All values in the following table come from r2SCAN+D3(BJ) calculations in GPAW and give the minimum direct gap, density and lattice parameter a of 9 crystals of space group P4_2/nmc.

```
crystal,minimum direct gap (eV),density (g/cm³),a (Å)
GeS2,1.746,3.42,3.475
HgBr2,1.755,6.03,4.201
ZnCl2,4.511,3.22,3.657
CdI2,2.614,4.93,4.399
ZnI2,2.910,4.91,4.151
SiS2,2.322,2.46,3.361
HgI2,1.557,6.11,4.429
ZrSe2,0.837,5.83,4.611
CdCl2,3.397,4.15,4.448
```

The density and the lattice parameter a broadly move together here, with a higher density typically paired with a larger lattice parameter a. One exception to this is HgBr2, which has a higher density than CdCl2 (6.03 g/cm³ against 4.15 g/cm³), yet its lattice parameter a of 4.201 Å is smaller than the 4.448 Å of CdCl2. ZrSe2 shows the largest lattice parameter a in this set, 4.611 Å, and SiS2 the smallest, 3.361 Å.